Table of heat capacity at 300 K and elastic constant C13 for crystals that contain fluorine

The table lists the heat capacity at 300 K and elastic constant C13 of 12 crystals that contain fluorine, calculated with PBEsol in VASP.

```
crystal   structure  isobaric heat capacity at 300 K (J/(K·mol of atoms))  C13 (GPa)
CsRbF2       P4/mmm                                                 25.68          8
PbIF         P4/nmm                                                 24.57         15
CaAgTeF      P4/nmm                                                 24.57         45
SrBrF        P4/nmm                                                 24.41         36
YOF            R-3m                                                 21.06        101
ZnPdF6          R-3                                                 20.83         38
GaF3           R-3c                                                 20.77         36
IrF3           R-3c                                                 20.08         57
RbSrCO3F      P-6m2                                                 19.06         23
AlF3           R-3c                                                 18.97         29
KHF2         I4/mcm                                                 18.92         15
NaHF2          R-3m                                                 17.64         29
```

The elastic constant C13 ranges from 8 GPa for CsRbF2 to 101 GPa for YOF. The elastic constant C13 says little about the heat capacity at 300 K in this set of crystals.